Films with (010) faces that contain oxygen: minimum direct gap and mean nearest-neighbour distance

This table holds 9 films with (010) faces that contain oxygen. For each one it gives the minimum direct gap and mean nearest-neighbour distance, as calculated with PBE in CP2K 2026.2.

```
crystal        crystal structure    film  minimum direct gap (eV)  mean nearest-neighbour distance (Å)
TiGeO4(010)                 Cmmm   9.6 Å                     0.65                               1.9057
SnSiO4(010)                 Cmmm   9.7 Å                     1.03                               1.8682
GeSnO4(010)               P2_1/c   9.3 Å                     1.24                               1.9196
Nb2O5(010)                  Pmmn  19.3 Å                     1.87                               1.8657
Ta2O5(010)                  Pmmn  19.5 Å                     2.05                               1.8988
TiO2(010)                   Pbcn   8.4 Å                     2.60                               1.8469
Sr2ZnWO6(010)             P2_1/c   5.6 Å                     3.15                               1.9461
ZrHfO4(010)                 Cmmm  13.8 Å                     3.51                               2.0218
HfTiO4(010)               P2_1/m   5.5 Å                     3.66                               1.8658
```

Knowing the minimum direct gap of a crystal here does not tell us much about its mean nearest-neighbour distance. HfTiO4(010) has the largest minimum direct gap in the table, 3.66 eV. TiGeO4(010) has the smallest, 0.65 eV.